Calculated values of change in volume per atom and gap between filled and empty levels are given for 8 antimony-doped crystals that contain phosphorus. All calculations were carried out in VASP at the PBEsol level.

```
crystal    crystal structure                      defect  change in volume (%)  gap between filled and empty levels (eV)
ZnSnP2                 I-42d  Sb-doped, cell of 32 atoms                  0.66                                      0.00
GaP              zinc blende  Sb-doped, cell of 32 atoms                  2.24                                      1.22
NaPN2                  I-42d  Sb-doped, cell of 32 atoms                  5.11                                      3.40
AlP                 wurtzite  Sb-doped, cell of 36 atoms                  2.01                                      1.64
CdP2                  Pna2_1  Sb-doped, cell of 24 atoms                  3.09                                      1.25
Be2SiGeP4                I-4  Sb-doped, cell of 32 atoms                  2.48                                      0.47
In6As5P                   Pm  Sb-doped, cell of 24 atoms                  1.76                                      0.00
Ga2AsP                   R3m  Sb-doped, cell of 28 atoms                  1.83                                      0.72
```

In general, the change in volume per atom is larger where the gap between filled and empty levels is larger. A counterexample is Sb-doped AlP, whose gap between filled and empty levels (1.64 eV) is larger than that of Sb-doped Be2SiGeP4 (0.47 eV) but whose change in volume per atom (2.01 %) is smaller than the value for Sb-doped Be2SiGeP4 (2.48 %).